## Table of gap between filled and empty levels and maximum atomic spin moment, point defects in crystals that contain chlorine

The table lists gap between filled and empty levels and maximum atomic spin moment for 6 point defects in crystals that contain chlorine. All values were calculated with PBE+D3(BJ) in CP2K. Before these calculations, the structures had been relaxed with PBEsol.

| crystal | crystal structure | defect | gap between filled and empty levels (eV) | max. spin moment of an atom (μB) |
|---|---|---|---|---|
| Sr2H2BrCl | P4mm | H vacancy, cell of 23 atoms | 0.923 | 0.290 |
| Cs2NaAlCl6 | Fm-3m | H interstitial, cell of 31 atoms | 0.795 | 0.337 |
| La2Br3Cl3 | Pm | 8.33% Se | 0.563 | 0.821 |
| Rb2SnCl6 | Fm-3m | Cl-on-Sn antisite, cell of 36 atoms | 0.560 | 0.406 |
| CsCl | CsCl type | Cs interstitial, cell of 33 atoms | 0.066 | 0.455 |
| CsICl2 | R-3m | Te-doped, cell of 32 atoms | 0.000 | 0.778 |

The H vacancy in Sr2H2BrCl has the largest gap between filled and empty levels in the table, 0.923 eV. The smallest gap between filled and empty levels belongs to Te-doped CsICl2, with 0.000 eV. Where the gap between filled and empty levels is larger, the maximum atomic spin moment is mostly smaller. La2Br3Cl3 with 8.33% Se and the Cs interstitial in CsCl break the trend. The gap between filled and empty levels is larger for La2Br3Cl3 with 8.33% Se (0.563 eV) than for the Cs interstitial in CsCl (0.066 eV). The maximum atomic spin moment is larger for La2Br3Cl3 with 8.33% Se (0.821 μB) than for the Cs interstitial in CsCl (0.455 μB). Split the table by whether the crystals contain caesium. The 3 that do have a mean gap between filled and empty levels of 0.287 eV. The others have a mean of 0.682 eV.